Calculated volume per atom and density of crystals that contain sulfur

Calculations with VASP at the PBEsol level furnish the volume per atom and density of the 10 crystals that contain sulfur collected in the following table. The mean atomic mass is not a result of the calculations but follows directly from the chemical formula.

| crystal | structure | volume per atom (Å³) | mean atomic mass (u) | density (g/cm³) |
|---|---|---|---|---|
| BeS | rock salt | 12.1 | 20.5 | 2.8 |
| Mg2BeS3 | Imm2 | 19.4 | 25.6 | 2.2 |
| NaVS3 | cubic perovskite | 19.0 | 34.0 | 3.0 |
| VS2 | CdI2 type | 16.1 | 38.4 | 4.0 |
| TiAg2S3 | P3m1 | 21.5 | 60.0 | 4.6 |
| In2CdS4 | spinel | 22.9 | 67.2 | 4.9 |
| WS3 | ReO3 type | 25.0 | 70.0 | 4.7 |
| BaS | rock salt | 32.2 | 84.7 | 4.4 |
| WS | CsCl type | 13.2 | 108.0 | 13.5 |
| BiS | rock salt | 25.1 | 120.5 | 8.0 |

There is a general tendency for the mean atomic mass to be higher in those crystals whose density is higher. The tendency does not hold for In2CdS4 and BaS. Although the density of In2CdS4 is higher (4.9 g/cm³ as against 4.4 g/cm³), its mean atomic mass of 67.2 u is lower than the 84.7 u of BaS. BaS has the heavier atoms, yet it is the less dense of the two. The explanation lies in the room they occupy: the volume per atom is 32.2 Å³ for BaS, against 22.9 Å³ for In2CdS4. At 13.5 g/cm³, the density of WS is the highest in the table, whereas that of Mg2BeS3, at 2.2 g/cm³, is the lowest.